# Computed ionisation energy, minimum direct gap and electron affinity in films that contain nitrogen

The table below lists the ionisation energy, minimum direct gap and electron affinity of 6 films that contain nitrogen, all calculated with r2SCAN+D3(BJ) in VASP. The structures used here had previously been relaxed with PBEsol.

| crystal | crystal structure | film | ionisation energy (eV) | minimum direct gap (eV) | electron affinity (eV) |
|---|---|---|---|---|---|
| NaSnN(11-20) | P6_3mc | 5.0 Å | 3.832 | 0.648 | 3.2 |
| Ga3AsPN(010) | Cm | 5.5 Å | 5.491 | 1.247 | 4.5 |
| AlGaAsN(11-20) | R3m | 7.1 Å | 5.165 | 0.713 | 4.5 |
| Si3N4(0001) | P6_3/m | 7.3 Å | 6.022 | 2.318 | 3.7 |
| AlN(10-10) | wurtzite | 8.1 Å | 5.870 | 3.116 | 2.8 |
| MgSnN2(11-20) | R3m | 3.4 Å | 5.564 | 1.587 | 4.1 |

The highest ionisation energy in the table belongs to Si3N4(0001) (6.022 eV), and the lowest to NaSnN(11-20) (3.832 eV). A higher ionisation energy generally goes along with a larger minimum direct gap in this set. Among the departures from this tendency is Si3N4(0001). Its ionisation energy of 6.022 eV exceeds the 5.870 eV of AlN(10-10), whereas its minimum direct gap (2.318 eV) is smaller than the 3.116 eV found for AlN(10-10).